Density and mean nearest-neighbour distance of selected crystals with the Heusler structure

The following table summarizes calculated density and mean nearest-neighbour distance for 10 crystals with the Heusler structure. The calculations employed EAM as implemented in LAMMPS 22 Jul 2025. The mean atomic mass listed in the table is derived from the composition rather than from the calculations.

```
crystal  mean atomic mass (u)  density (g/cm³)  mean nearest-neighbour distance (Å)
Al2NiPt                  76.9            9.284                                2.615
CoCuAg2                  84.6            9.685                                2.660
ZrAlNi2                  58.9            6.625                                2.677
CoAg2Pb                 120.5           10.647                                2.901
Ta2CoW                  151.2           15.728                                2.747
AlFeCo2                  50.2            6.855                                2.509
AlCu2Pt                  87.3           11.318                                2.553
TaCo2Ag                 101.7           12.004                                2.634
FeCoPd2                  81.9           10.381                                2.572
CoW2Mo                  130.6           14.415                                2.694
```

With some exceptions, the crystals with a higher mean atomic mass also show a larger mean nearest-neighbour distance. This tendency is not without exceptions. Although AlCu2Pt has the higher mean atomic mass (87.3 u against 58.9 u for ZrAlNi2), its mean nearest-neighbour distance of 2.553 Å is smaller than that of ZrAlNi2, 2.677 Å.